Density, mean nearest-neighbour distance and formation energy: results for crystals of space group Cm that contain nitrogen

For 14 crystals of space group Cm that contain nitrogen, density, mean nearest-neighbour distance and formation energy were calculated with PBE using VASP 6.6.1. The results are listed below. Mean atomic mass is taken from the formula and is not an output of the calculations.

<table>
<tr><th>crystal</th><th>density (g/cm³)</th><th>mean nearest-neighbour distance (Å)</th><th>formation energy (eV/atom)</th><th>mean atomic mass (u)</th></tr>
<tr><td>Tl3SeS2N</td><td>6.891</td><td>2.338</td><td>0.0855</td><td>110</td></tr>
<tr><td>Hf5SN5O</td><td>10.646</td><td>2.206</td><td>−1.8198</td><td>84</td></tr>
<tr><td>Ga5Sb2PN2</td><td>5.520</td><td>2.188</td><td>−0.0361</td><td>65</td></tr>
<tr><td>Al3In2As4N</td><td>4.559</td><td>2.311</td><td>−0.3232</td><td>62</td></tr>
<tr><td>ZnIn4GeN6</td><td>6.483</td><td>2.015</td><td>0.0326</td><td>57</td></tr>
<tr><td>YScIn2N4</td><td>6.639</td><td>2.307</td><td>−0.7254</td><td>52</td></tr>
<tr><td>Ti3Mo5CN7</td><td>7.599</td><td>2.153</td><td>−0.7869</td><td>46</td></tr>
<tr><td>Al2Ga4SbPN4</td><td>4.506</td><td>2.017</td><td>−0.3232</td><td>45</td></tr>
<tr><td>AlGa5P2N4</td><td>4.790</td><td>2.032</td><td>−0.3705</td><td>41</td></tr>
<tr><td>Al5In3N8</td><td>4.926</td><td>1.951</td><td>−0.7926</td><td>37</td></tr>
<tr><td>YAl3P3N</td><td>2.896</td><td>2.184</td><td>−0.8760</td><td>35</td></tr>
<tr><td>Sc2AlGaN4</td><td>4.830</td><td>2.122</td><td>−1.1764</td><td>30</td></tr>
<tr><td>Sc4InB2N7</td><td>4.150</td><td>1.869</td><td>−0.9575</td><td>30</td></tr>
<tr><td>ScAl2GaB2N6</td><td>3.599</td><td>1.722</td><td>−0.8887</td><td>23</td></tr>
</table>

The largest mean nearest-neighbour distance in the table belongs to Tl3SeS2N at 2.338 Å, the smallest to ScAl2GaB2N6 at 1.722 Å. Mean atomic mass generally follows mean nearest-neighbour distance: crystals whose mean nearest-neighbour distance is larger mostly have a higher mean atomic mass.

An exception: YAl3P3N has a mean nearest-neighbour distance of 2.184 Å against 2.015 Å for ZnIn4GeN6, so the larger value, but a mean atomic mass of 35 u against 57 u, which is lower. With almost equal mean nearest-neighbour distance (2.206 Å, 2.184 Å), Hf5SN5O and YAl3P3N still differ in mean atomic mass, at 84 u and 35 u. PBE typically overestimates volumes slightly, so the resulting densities are slightly low.